# Debye temperature, shear modulus, maximum zone-centre phonon frequency without LO shift and formation energy across crystals of space group P2_1

Table below has 10 crystals of space group P2_1. Columns: Debye temperature, shear modulus, maximum zone-centre phonon frequency without LO shift and formation energy. All values calculated with PET-MAD-S 1.6 in UPET.

| crystal | elastic Debye temperature (K) | shear modulus (GPa) | max. phonon at Γ, no LO shift (cm⁻¹) | formation energy (eV/atom) |
|---|---|---|---|---|
| Pt2PN3 | 521 | 143.6 | 886 | 0.13 |
| W2Mo2BP | 456 | 130.0 | 652 | −0.11 |
| PdRuSiGe | 394 | 74.3 | 322 | −0.45 |
| Ru2SiGe | 382 | 68.8 | 395 | −0.45 |
| SiGe5 | 351 | 45.3 | 390 | 0.22 |
| Pt2BiN3 | 235 | 35.1 | 1619 | 0.64 |
| GePb3C2 | 229 | 33.6 | 477 | 1.11 |
| Ge5Pb | 235 | 27.8 | 253 | 0.25 |
| LiAgGeS3 | 246 | 15.3 | 418 | −0.69 |
| KAgGeS3 | 165 | 7.2 | 419 | −0.71 |

Sorting by shear modulus roughly sorts by Debye temperature too. A higher shear modulus mostly goes with a higher Debye temperature. Compare GePb3C2 and LiAgGeS3. GePb3C2 has the higher shear modulus, 33.6 GPa against 15.3 GPa. But its Debye temperature is lower, 229 K against 246 K. The Debye temperature of Pt2PN3 is the highest here, 521 K. That of KAgGeS3 is the lowest, 165 K.